## Mean nearest-neighbour distance and electron affinity of films with (100) faces

The table lists mean nearest-neighbour distance and electron affinity for 11 films with (100) faces. All values were calculated at the PBE level with VASP 6.6.1.

| crystal | crystal structure | film | mean nearest-neighbour distance (Å) | electron affinity (eV) |
|---|---|---|---|---|
| BeO(100) | P4_2/mnm | 11.6 Å | 1.592 | 1.132 |
| NbVO5(100) | Pmn2_1 | 5.6 Å | 1.738 | 5.093 |
| SiO2(100) | rutile | 6.3 Å | 1.739 | 4.174 |
| GaAlN2(100) | Pmn2_1 | 6.3 Å | 1.849 | 3.639 |
| TiO2(100) | C2/m | 11.7 Å | 1.850 | 4.722 |
| Si3Pb2C5(100) | C2 | 15.0 Å | 1.932 | 3.093 |
| HfO2(100) | C2/m | 18.9 Å | 1.989 | 2.137 |
| GaBP2(100) | P-4m2 | 15.8 Å | 2.119 | 4.648 |
| Ga2AsP(100) | – | 8 Å, As at the surface | 2.376 | 3.777 |
| SnPbTeS(100) | Pmmn | 4.4 Å | 2.746 | 3.454 |
| Na2MgZnSb2(100) | – | 9 Å, Mg at the surface | 2.881 | 3.117 |

- The largest electron affinity in the table belongs to NbVO5(100), at 5.093 eV. The smallest belongs to BeO(100), at 1.132 eV.
- Knowing the electron affinity tells little about the mean nearest-neighbour distance here.
- Compare Si3Pb2C5(100) and Na2MgZnSb2(100). The electron affinity is almost equal (3.093 eV and 3.117 eV). The mean nearest-neighbour distance is clearly different (1.932 Å and 2.881 Å).